**Formation energy, Debye temperature and bulk modulus for crystals of space group Pm**

For 11 crystals of space group Pm, the formation energy, Debye temperature and bulk modulus were calculated in VASP 6.6.1 at the PBEsol level and are listed in the table.

| crystal | formation energy (eV/atom) | elastic Debye temperature (K) | bulk modulus (GPa) |
|---|---|---|---|
| MgBe3O4 | -2.70 | 910.16 | 181.8 |
| La2BrCl5 | -2.45 | 233.27 | 35.3 |
| Mg4ZnCdO6 | -2.25 | 646.08 | 160.6 |
| Bi3Sb | 0.01 | 139.14 | 39.9 |
| AlIn3S4 | -0.60 | 249.88 | 32.3 |
| YAl2GaN4 | -1.17 | 544.80 | 163.8 |
| Ga4SbAs2P | -0.24 | 319.99 | 66.6 |
| Mg2ZnCdSO3 | -1.72 | 347.51 | 99.0 |
| Zn3CdSeS3 | -0.72 | 287.39 | 69.8 |
| Al2Cu2SO3 | -1.64 | 437.13 | 138.2 |
| Na2Sb2TeSe3 | -0.57 | 226.29 | 36.8 |

At the two ends of the Debye temperature range are MgBe3O4, with 910.16 K, and Bi3Sb, with 139.14 K. The Debye temperature mostly follows the bulk modulus. A crystal whose bulk modulus is higher usually also has a higher Debye temperature. The tendency does not hold for Bi3Sb and AlIn3S4. With a bulk modulus of 39.9 GPa against 32.3 GPa, Bi3Sb still has a Debye temperature of 139.14 K, which is lower than the 249.88 K of AlIn3S4. The mean Debye temperature is 634.58 K for the 3 crystals that contain magnesium and 304.74 K for all others.